# Table of volume per atom, transverse speed of sound, Young's modulus and longitudinal speed of sound for crystals of space group P2_1/m

I used SevenNet 0.13.0 with SevenNet-0 to calculate the volume per atom, transverse speed of sound, Young's modulus and longitudinal speed of sound of 9 crystals of space group P2_1/m. The table collects the results.

```
crystal     volume per atom (Å³)  transverse speed of sound (km/s)  Young's modulus (GPa)  longitudinal speed of sound (km/s)
TiNbSi4                     14.8                               3.0                 119.70                                6.58
Ni2SiGe                     12.9                               2.2                  96.19                                5.26
Pd4Si3Ge                    15.3                               1.8                  73.92                                4.56
CoPt3Si4                    14.5                               1.8                  98.08                                4.46
NiPt3Si4                    14.6                               1.7                  90.48                                4.36
PdPt3Si4                    15.3                               1.6                  79.90                                4.21
NiCu2Sn                     13.8                               1.5                  57.87                                4.10
NiPd2IrGe2                  14.9                               1.4                  60.81                                3.89
Pt2SiGe                     16.3                               1.0                  35.97                                3.30
```

The longitudinal speed of sound ranges from 3.30 km/s for Pt2SiGe to 6.58 km/s for TiNbSi4. I find that a higher transverse speed of sound usually goes with a higher longitudinal speed of sound here. I split the table into the 4 crystals that contain platinum and the others. The mean longitudinal speed of sound is 4.08 km/s for the first group and 4.88 km/s for the second.